For 10 point defects in crystals that contain hafnium, the maximum atomic spin moment and gap between filled and empty levels given below were calculated with HSE06, using VASP. The structures used here had been relaxed previously with a separate method, PBE+D3(BJ).

| crystal | crystal structure | defect | max. spin moment of an atom (μB) | gap between filled and empty levels (eV) |
|---|---|---|---|---|
| HfBrN | Pmmn | N-on-Br antisite, cell of 24 atoms | 1.1 | 1.6 |
| Hf2BrN2Cl | R3m | Hf vacancy (site 2 of 2), cell of 23 atoms | 0.5 | 1.0 |
| ZrHfS4 | P-3m1 | Nb-doped, cell of 54 atoms | 0.6 | 0.7 |
| HfS3 | P2_1/m | Ta-doped, +1.5% biaxial strain in the (001) plane, cell of 32 atoms | 0.6 | 0.5 |
| HfGeTe4 | Cmc2_1 | Ge interstitial, cell of 37 atoms | 0.2 | 0.3 |
| ZrHf2SeS5 | P3m1 | Se vacancy, cell of 35 atoms | 0.1 | 0.2 |
| HfSnS4 | P-3m1 | 11.1% Sb | 0.2 | 0.0 |
| HfS2 | CdI2 type | Lu-doped, +3% biaxial strain in the (0001) plane, cell of 27 atoms | 0.1 | 0.0 |
| ZrHfSnSe6 | P3m1 | As-doped, cell of 36 atoms | 0.2 | 0.0 |
| HfSnSe3S | P3m1 | As-doped, cell of 24 atoms | 0.2 | 0.0 |

The table shows a tendency for the gap between filled and empty levels to rise with the maximum atomic spin moment. HfSnS4 with 11.1% Sb departs from this tendency: its maximum atomic spin moment is larger than that of the Se vacancy in ZrHf2SeS5 (0.2 μB against 0.1 μB), yet its gap between filled and empty levels is smaller (0.0 eV against 0.2 eV). Averaged over the 3 crystals that contain tin, the gap between filled and empty levels is 0.0 eV. Over the other crystals it is 0.6 eV.